Computed values: mean nearest-neighbour distance and density of crystals that contain oxygen

In this example, LAMMPS and rigid-ion Morse were used to calculate the mean nearest-neighbour distance and density for 12 crystals that contain oxygen, and the results are collected in the table below. The mean atomic mass in the table is not a calculated result. It follows directly from the chemical formula.

```
crystal	structure	mean nearest-neighbour distance (Å)	density (g/cm³)	mean atomic mass (u)
MgZn3O4	R-3m	2.0903	6.4	36
LiFeO2	I4_1/amd	1.9929	4.7	24
CaZn2O3	C2	2.0109	4.5	36
Zn2GeSnO6	Ima2	1.8198	4.5	42
Mg3ZnCoO5	Imm2	2.1058	4.9	28
Zr3Ti2O10	I4/mmm	2.1744	5.5	35
ZnSiO3	Ibam	1.6714	3.3	28
MgZrO3	R3c	2.0551	4.6	33
MnCr2O4	spinel	2.0225	4.8	32
Al2SiO5	Pnnm	1.6775	3.2	20
MgO	CsCl type	2.2678	3.7	20
Mg3ZnO4	P-43m	1.9740	3.5	25
```

The largest mean nearest-neighbour distance belongs to MgO, at 2.2678 Å. At the other end sits ZnSiO3, whose mean nearest-neighbour distance of 1.6714 Å is the smallest in the table. One trend stands out: when the mean nearest-neighbour distance is larger, the density is in most cases higher too. Not every pair follows it. Compare MgO and MnCr2O4: the mean nearest-neighbour distance of MgO is 2.2678 Å, that of MnCr2O4 is 2.0225 Å, but for the density we find 3.7 g/cm³ for MgO and 4.8 g/cm³ for MnCr2O4, so the density of MgO is lower. Even with almost the same mean nearest-neighbour distance, 2.0903 Å for MgZn3O4 and 2.1058 Å for Mg3ZnCoO5, these two crystals differ clearly in density, at 6.4 g/cm³ and 4.9 g/cm³.